**Surface energy and density of states near the Fermi level computed for a set of films with (110) faces that contain germanium**

This table holds the surface energy and density of states near the Fermi level for 7 films with (110) faces that contain germanium. None of it is measured: the numbers were computed with PBEsol, using the unnamed code.

```
crystal,crystal structure,film,surface energy (J/m²),DOS within 0.2 eV of the Fermi level (states/eV per atom)
TiVSi2Ge2(110),F222,6.2 Å,1.89,0.614
CoGe(110),C2/m,10.6 Å,1.81,0.784
PtIrSiGe(110),Pmc2_1,9.3 Å,1.61,0.454
TiSiGe(110),Fdd2,4.2 Å,1.56,0.745
TiNbGe4(110),F222,4.3 Å,1.50,0.582
YPt2Ge2(110),P4/nmm,4.2 Å,1.19,0.393
PdPtSiGe(110),Pmc2_1,9.3 Å,1.18,0.353
```

The density of states near the Fermi level ranges from 0.353 states/eV per atom for PdPtSiGe(110) up to 0.784 states/eV per atom for CoGe(110). Crystals with a higher surface energy tend to have a higher density of states near the Fermi level as well, though this is a tendency and not a strict rule. An exception to watch for is TiVSi2Ge2(110). Its surface energy of 1.89 J/m² is above the 1.81 J/m² of CoGe(110), and still its density of states near the Fermi level (0.614 states/eV per atom) is lower than that of CoGe(110) (0.784 states/eV per atom).